The table below lists the effective hole mass, elastic constant C33 and static permittivity of 19 crystals of space group R3m, calculated with PBEsol in VASP.

| crystal | hole mass (mₑ) | C33 (GPa) | static relative permittivity |
|---|---|---|---|
| MgZnS2 | 0.5 | 117 | 8 |
| Si3GeSn2N8 | 1.1 | 505 | 15 |
| Sc2AlInN4 | 0.6 | 438 | 38 |
| HfSnO3 | 0.8 | 163 | 25 |
| Mg2SeS | 0.6 | 87 | 7 |
| NbAg3Te3Se | 0.4 | 40 | 8 |
| CaZnO2 | 1.4 | 179 | 10 |
| MgCdSeS | 0.4 | 123 | 8 |
| Y2ScGaN4 | 0.6 | 361 | 59 |
| TlNO3 | 3.2 | 13 | 10 |
| HfGeO3 | 1.4 | 130 | 15 |
| YAlO3 | 3.5 | 301 | 12 |
| CaZnTeSe | 0.4 | 67 | 9 |
| HfSiGe4N8 | 0.8 | 436 | 17 |
| GaAsO3 | 1.6 | 131 | 10 |
| YAsO3 | 2.3 | 63 | 7 |
| NaCNO | 2.4 | 94 | 4 |
| LuScO3 | 0.9 | 229 | 17 |
| SrPH | 0.3 | 63 | 13 |

Elastic constant C33 ranges from 13 GPa for TlNO3 up to 505 GPa for Si3GeSn2N8. As a general tendency, a higher static permittivity goes with a higher elastic constant C33 in this table. Compare TlNO3 with NaCNO. The static permittivity of TlNO3 is higher (10 against 4), yet its elastic constant C33 (13 GPa) is lower than that of NaCNO (94 GPa). Of the crystals in the table, 3 contain germanium. Their mean elastic constant C33 is 357 GPa, compared with 154 GPa for the remainder.